Formation energy and volume per atom of crystals of space group Cmcm

Listed here are 18 crystals of space group Cmcm together with their formation energy and volume per atom. The values come from LDA calculations run in CP2K. Unlike the other columns, the mean atomic mass is taken from the formula, not calculated.

| crystal | formation energy (eV/atom) | mean atomic mass (u) | volume per atom (Å³) |
|---|---|---|---|
| TiCu2 | −0.14 | 58.32 | 12.524 |
| VBiSe4 | −0.23 | 95.97 | 27.675 |
| ScB2P3 | −0.29 | 26.58 | 13.465 |
| CrHSe2 | −0.30 | 52.74 | 17.660 |
| ZrH4 | −0.36 | 19.05 | 9.186 |
| ZrP5 | −0.50 | 41.02 | 16.110 |
| AlMoB | −0.51 | 44.58 | 11.163 |
| YMgGe | −0.60 | 61.95 | 21.321 |
| YAlSi | −0.70 | 47.99 | 18.604 |
| ZrSi | −1.02 | 59.65 | 16.879 |
| CdAgAsO4 | −1.08 | 51.31 | 12.922 |
| NaCl | −1.94 | 29.22 | 20.851 |
| VCdO3 | −2.00 | 42.27 | 15.663 |
| BiPO4 | −2.09 | 50.66 | 13.076 |
| CrPO4 | −2.36 | 24.49 | 9.907 |
| NaBF4 | −3.13 | 18.30 | 10.983 |
| MgTi2O5 | −3.29 | 25.00 | 11.069 |
| ZrAl2O5 | −3.44 | 28.15 | 10.824 |

- On the whole, the volume per atom and the mean atomic mass rise together: a larger volume per atom mostly goes with a higher mean atomic mass.
- For NaCl and TiCu2, the relation is reversed. The volume per atom of NaCl is larger (20.851 Å³ against 12.524 Å³), but its mean atomic mass is lower (29.22 u against 58.32 u).
- The same kind of exception appears for ScB2P3 and AlMoB. Of the two, ScB2P3 has the larger volume per atom, 13.465 Å³ against 11.163 Å³, but its mean atomic mass is lower: 26.58 u against 44.58 u for AlMoB.
- The volume per atom is largest for VBiSe4 and smallest for ZrH4, with values of 27.675 Å³ and 9.186 Å³.